**Maximum zone-centre phonon frequency without LO shift and volume per atom in a set of crystals that contain selenium**

The values in the following table are maximum zone-centre phonon frequency without LO shift and volume per atom for 11 crystals that contain selenium, all computed with PBEsol in VASP.

```
crystal     structure  max. phonon at Γ, no LO shift (cm⁻¹)  volume per atom (Å³)
SiSnSe         P4/nmm                                 253.6                21.623
ZrHfTi2Se8       P422                                 291.4                22.089
MgZnSe2         P-6m2                                 320.4                23.198
Na2ZnSe2         Ibam                                 234.3                23.302
GaCuTeSe           Cc                                 229.3                24.054
CdSnSe2          R-3m                                 144.9                24.396
InTlSeS           R3m                                 224.9                24.843
ThBiSe         P4/nmm                                 158.5                27.183
SiSe2          C222_1                                 449.6                27.968
CdHg2Se3         P3m1                                 183.0                28.759
KSe3Cl            R3m                                 294.3                30.605
```

The largest volume per atom in the table belongs to KSe3Cl (30.605 Å³), the smallest to SiSnSe (21.623 Å³). Volume per atom and maximum zone-centre phonon frequency without LO shift do not appear to be connected in any clear way here.